Table of density of states near the Fermi level and Fermi velocity for crystals of three elements

For 9 crystals of three elements, the density of states near the Fermi level and Fermi velocity were calculated with WC, using FLEUR, and are given in the following table. All calculations use structures relaxed beforehand with PBE. Unlike the other columns, the mean atomic mass is obtained from the formula and not from calculation.

| crystal | mean atomic mass (u) | DOS within 0.2 eV of the Fermi level (states/eV per atom) | mean Fermi velocity (×10⁵ m/s) |
|---|---|---|---|
| AlMoN2 (P3m1) | 37.74 | 0.764 | 2.29 |
| Al2AsP (R-3m) | 39.96 | 0.324 | 7.12 |
| TiMn2Mo (Heusler) | 63.42 | 0.363 | 3.42 |
| TiTaAl2 (I4/mmm) | 70.70 | 0.641 | 3.84 |
| HfMoN2 (P-6m2) | 75.61 | 0.631 | 2.84 |
| CoNiRu2 (P-6m2) | 79.94 | 1.469 | 2.67 |
| TaAl2Ag (I4/mmm) | 85.70 | 0.673 | 3.10 |
| In2CuSn (P4/mmm) | 102.97 | 0.440 | 8.02 |
| Ni2PdPt (I4/mmm) | 104.72 | 1.533 | 2.60 |

The highest Fermi velocity in the table belongs to In2CuSn, with 8.02 ×10⁵ m/s, and the lowest to AlMoN2, with 2.29 ×10⁵ m/s. A higher density of states near the Fermi level goes, as a rule, with a lower Fermi velocity. Of TiTaAl2 and TiMn2Mo, it is TiTaAl2 that has the higher density of states near the Fermi level (0.641 states/eV per atom, against 0.363 states/eV per atom for TiMn2Mo). Its Fermi velocity, however, is higher: 3.84 ×10⁵ m/s against 3.42 ×10⁵ m/s.